For each of 8 crystals that contain platinum, the table shows the electron–phonon coupling constant, basal-plane product of resistivity and mean free path and bulk modulus. These figures were computed with PBEsol, using the unnamed code.

```
crystal    structure  electron–phonon coupling λ  basal-plane product of resistivity and mean free path (×10⁻¹⁶ Ω m²)  bulk modulus (GPa)
Al2PtMo       P4/mmm                        0.45                                                                 9.66                 194
PtSb       NiAs type                        0.62                                                                10.16                 141
PtRu5            R32                        0.41                                                                 9.11                 340
SrGa3Pt         I4mm                        0.52                                                                10.73                  78
Pt3Re         I4/mmm                        0.30                                                                 6.60                 329
Al3NiPtRu       P4mm                        0.31                                                                10.01                 197
TaAlCoPt        P4mm                        0.22                                                                11.19                 230
Al3NiPtIr       P4mm                        0.51                                                                11.82                 206
```

As a rule here, the bulk modulus is lower in crystals whose electron–phonon coupling constant is larger. Not every crystal fits. PtRu5 has the larger electron–phonon coupling constant (0.41, against 0.22 for TaAlCoPt) but the higher bulk modulus (340 GPa, against 230 GPa). Compare SrGa3Pt and Al3NiPtIr. Their electron–phonon coupling constants nearly match at 0.52 and 0.51, while their bulk moduli are 78 GPa and 206 GPa. At one end of the bulk modulus column stands PtRu5 with 340 GPa. At the other end stands SrGa3Pt with 78 GPa.